The table below collects the calculated volume per atom and maximum zone-centre phonon frequency without LO shift of 10 crystals that contain bismuth, obtained with SevenNet-l3i5 in SevenNet 0.13.0.

| crystal | structure | volume per atom (Å³) | max. phonon at Γ, no LO shift (cm⁻¹) |
|---|---|---|---|
| KBiF6 | P4_2/mcm | 18.8 | 534.62 |
| LaSc2BiO6 | P4/mmm | 13.7 | 694.88 |
| BiSbTe3 | Cc | 35.6 | 140.46 |
| CsBiTeSe | Pmm2 | 53.2 | 117.12 |
| GaNi2Bi | Pmc2_1 | 16.7 | 255.50 |
| SrAuBi | P6_3/mmc | 31.1 | 90.23 |
| YScBi2O6 | P3m1 | 14.2 | 513.53 |
| CoPdBiAs | Pmm2 | 18.4 | 305.77 |
| SrCrCdBiSe6 | F-43m | 28.5 | 219.51 |
| ZnPd6BBi | P-6 | 15.3 | 424.54 |

Crystals with a higher maximum zone-centre phonon frequency without LO shift mostly have a smaller volume per atom. Against this tendency, KBiF6 has a higher maximum zone-centre phonon frequency without LO shift than GaNi2Bi (534.62 cm⁻¹ against 255.50 cm⁻¹) but a larger volume per atom (18.8 Å³ against 16.7 Å³).